# Mean nearest-neighbour distance and surface energy of films that contain arsenic

For 10 films that contain arsenic, the mean nearest-neighbour distance and surface energy were calculated with UPET at the PET-OMat-S level and are given in the table.

```
crystal             crystal structure    film  mean nearest-neighbour distance (Å)  surface energy (J/m²)
In2BAs3(11-20)                   P3m1   8.1 Å                                 2.36                  0.105
GaAs(11-20)                 NiAs type   5.6 Å                                 2.52                  0.373
Al2GaIn2As5(11-20)                R3m   4.1 Å                                 2.47                  0.435
InAs(110)                 zinc blende  10.8 Å                                 2.67                  0.450
Al3SbAs2(11-20)                  P3m1   4.2 Å                                 2.46                  0.492
Zr4As4C(100)                   I4/mmm   9.3 Å                                 2.47                  0.568
Ga2BAs3(100)                     Imm2   5.7 Å                                 2.21                  0.602
AlGa2As3(11-20)                  P3m1   6.1 Å                                 2.47                  0.639
CeNi2As2(100)                  I4/mmm   4.0 Å                                 2.41                  0.891
Nb2AsP(010)                      Imm2   6.9 Å                                 2.52                  2.308
```

The surface energy ranges from 0.105 J/m² for In2BAs3(11-20) to 2.308 J/m² for Nb2AsP(010). The values show no clear connection between mean nearest-neighbour distance and surface energy.